# Overview of the calculated ionisation energy and band gap of films with (11-20) faces

The table collects the calculated ionisation energy and band gap of 9 films with (11-20) faces, obtained with PBE as implemented in GPAW 26.7.0 with local orbitals. The calculations were carried out on structures that had already been relaxed with PBEsol.

```
crystal           crystal structure                    film  ionisation energy (eV)  band gap (eV)
ZnBeS2(11-20)                   R3m                   5.4 Å                     6.3          2.620
Cd2TeSe(11-20)                 P3m1                   4.4 Å                     5.6          2.428
Al2GaP3(11-20)                 P3m1                   3.9 Å                     5.8          2.148
NaBiSeS(11-20)                  R3m                   4.1 Å                     4.8          2.143
Na2BiSbS4(11-20)                  –  8 Å, Sb at the surface                     4.8          1.717
Cd2AsI(11-20)                   R3m                   6.7 Å                     5.2          1.473
NaBiSe2(11-20)                  R3m                   4.9 Å                     5.3          1.430
Si2Ge3Sn(11-20)                P3m1         8.1 Å, H-capped                     4.4          1.269
In3SbAs2(11-20)                P3m1                   6.6 Å                     4.7          0.359
```

In most cases, the band gap is larger where the ionisation energy is higher. An exception to this tendency is provided by NaBiSe2(11-20) and NaBiSeS(11-20): NaBiSe2(11-20) has the higher ionisation energy of the two (5.3 eV against 4.8 eV), yet its band gap (1.430 eV) is smaller than that of NaBiSeS(11-20) (2.143 eV). Values of the ionisation energy range from 4.4 eV for Si2Ge3Sn(11-20) to 6.3 eV for ZnBeS2(11-20).